Lattice parameter c, density and density of states near the Fermi level for crystals of space group Fmm2 that contain silicon

The following table gives lattice parameter c, density and density of states near the Fermi level for 6 crystals of space group Fmm2 that contain silicon. These are calculated values, obtained with CP2K at the rev-vdW-DF2 level.

| crystal | c (Å) | density (g/cm³) | DOS within 0.2 eV of the Fermi level (states/eV per atom) |
|---|---|---|---|
| W2MoSi4Ge2 | 13.8754 | 9.29 | 0.138 |
| TaNbWSi6 | 13.8728 | 8.00 | 0.261 |
| NbWMoSi6 | 13.7821 | 7.11 | 0.284 |
| NbVWSi6 | 13.6842 | 6.60 | 0.322 |
| TiWMoSi6 | 13.6818 | 6.61 | 0.328 |
| VWMoSi6 | 13.5728 | 6.86 | 0.336 |

Without exception, the crystal ranked first for density of states near the Fermi level is last for lattice parameter c, and so on down the list.